The following table holds calculated values. It gives the ionisation energy, band gap and surface energy for 6 films with (100) faces. The calculations used PBE in VASP 6.6.1.

<table>
<tr><th>crystal</th><th>crystal structure</th><th>film</th><th>ionisation energy (eV)</th><th>band gap (eV)</th><th>surface energy (J/m²)</th></tr>
<tr><td>HfSnO4(100)</td><td>P-42_1m</td><td>9.7 Å</td><td>7.8</td><td>2.36</td><td>1.17</td></tr>
<tr><td>SiO2(100)</td><td>rutile</td><td>6.4 Å</td><td>8.7</td><td>4.55</td><td>0.98</td></tr>
<tr><td>Mg3ZnO4(100)</td><td>I4/mmm</td><td>8.5 Å</td><td>4.8</td><td>2.31</td><td>0.81</td></tr>
<tr><td>Ba2PdO3(100)</td><td>Immm</td><td>3.9 Å</td><td>1.8</td><td>0.46</td><td>0.56</td></tr>
<tr><td>MnCdS2(100)</td><td>Pmn2_1</td><td>8.2 Å</td><td>5.0</td><td>0.81</td><td>0.37</td></tr>
<tr><td>Zn5Se3S2(100)</td><td>I-4m2</td><td>4.0 Å</td><td>5.8</td><td>2.45</td><td>0.26</td></tr>
</table>

As a rule, a higher ionisation energy goes with a larger band gap in this table. HfSnO4(100) and Zn5Se3S2(100) form an exception. HfSnO4(100) has the higher ionisation energy of the two, with 7.8 eV against 5.8 eV. Its band gap, however, is smaller, with 2.36 eV against 2.45 eV. Among these crystals, the band gap is largest for SiO2(100) (4.55 eV). It is smallest for Ba2PdO3(100) (0.46 eV).